# Crystals that contain zinc: calculated Debye temperature, Poisson's ratio and minimum direct gap

For this numerical experiment the Debye temperature, Poisson's ratio and minimum direct gap of 10 crystals that contain zinc were calculated with PBEsol, using VASP 6.6.1, and the results are collected in the following table.

| crystal | structure | elastic Debye temperature (K) | Poisson's ratio | minimum direct gap (eV) |
|---|---|---|---|---|
| Zn2GaIn3O8 | R-3m | 451.90 | 0.3194 | 1.41 |
| CaZn3O4 | R-3m | 478.71 | 0.3410 | 1.64 |
| Mg2ZnCdO4 | P-4m2 | 386.79 | 0.3725 | 1.31 |
| ZnTe | P6_422 | 241.56 | 0.2787 | 0.45 |
| Zn2TeSe | P3m1 | 241.43 | 0.3051 | 0.47 |
| YZnAgP2 | P3m1 | 340.09 | 0.3053 | 0.66 |
| CsZnP | P-6m2 | 254.79 | 0.2323 | 0.85 |
| MgZn3Se2S2 | R3m | 293.79 | 0.3283 | 1.53 |
| Mg5ZnSe6 | Cmmm | 377.19 | 0.2318 | 0.79 |
| MgZnCd2Te4 | Pm | 177.64 | 0.3381 | 0.96 |

The minimum direct gap and the Poisson's ratio broadly rise together: crystals whose minimum direct gap is larger usually also have a higher Poisson's ratio. Not all crystals follow the trend, as Zn2GaIn3O8 and MgZnCd2Te4 show. The minimum direct gap is larger for Zn2GaIn3O8 (1.41 eV versus 0.96 eV), but the Poisson's ratio of Zn2GaIn3O8, 0.3194, is lower than that of MgZnCd2Te4, 0.3381. The calculated Poisson's ratio reaches its largest value for Mg2ZnCdO4, namely 0.3725, and its smallest for Mg5ZnSe6, namely 0.2318. For the 3 crystals that contain oxygen, the mean Poisson's ratio is 0.3443, and for all other crystals in the table it is 0.2885.